## Sheets that contain hafnium: minimum direct gap, electron affinity, layer spacing and mean nearest-neighbour distance

The minimum direct gap, electron affinity, layer spacing and mean nearest-neighbour distance shown here for 7 sheets that contain hafnium come from rev-vdW-DF2 calculations run in CP2K.

```
crystal	form	minimum direct gap (eV)	electron affinity (eV)	layer spacing (Å)	mean nearest-neighbour distance (Å)
ZrHfO4	2 layers	4.4	3.737	4.5930	2.0940
HfPtS4	2 layers	1.2	5.313	5.7081	2.4374
HfS2	3 layers	2.0	5.339	5.8313	2.5417
ZrHfSe4	2 layers	0.4	5.352	6.2162	2.6854
HfTiN2Cl2	2 layers	1.2	5.448	7.9204	2.1890
ZrHf3S8	2 layers	1.1	5.483	5.7656	2.5350
ZrHfS4	2 layers	1.1	5.536	5.7614	2.5387
```

Crystals with a larger minimum direct gap mostly have a smaller electron affinity. Against the tendency, ZrHf3S8 has a larger minimum direct gap than ZrHfSe4 (1.1 eV against 0.4 eV) and still an electron affinity that is larger, 5.483 eV against 5.352 eV.

Electron affinity ranges from 3.737 eV for ZrHfO4 to 5.536 eV for ZrHfS4. A mean electron affinity of 5.418 eV is found for the 4 crystals that contain sulfur, against 4.846 eV for the others.